# Crystals that contain vanadium compared by net spin moment per atom and volume per atom

The table below lists the net spin moment per atom and volume per atom of 10 crystals that contain vanadium, as calculated with LDA in VASP 6.6.1.

```
crystal   structure  net moment per atom (μB)  volume per atom (Å³)
HfVO4        Pmc2_1                       0.1                  16.8
VPt3         I4/mmm                       0.0                  14.2
VWO5           Amm2                       0.1                  12.2
V2InO4       spinel                       0.6                  11.3
NbV3O8         C222                       0.3                  11.0
TaNbV2O8       C2/m                       0.3                  10.6
NbVO4        Pmn2_1                       0.3                  10.5
VOF             R-3                       0.7                  10.2
TiVO4        P2_1/c                       0.2                   9.8
VOF            R-3m                       0.7                   9.1
```

As a rule, though with some exceptions, the crystals with a larger net spin moment per atom are those with a smaller volume per atom. One departure concerns V2InO4 and TiVO4. With a net spin moment per atom of 0.6 μB, V2InO4 exceeds TiVO4 (0.2 μB), while its volume per atom, at 11.3 Å³, is larger than that of TiVO4, at 9.8 Å³. The volume per atom ranges from 9.1 Å³ for VOF (R-3m) to 16.8 Å³ for HfVO4.

Volumes calculated with LDA tend to be slightly smaller than measured ones, so the densities are correspondingly a little too high.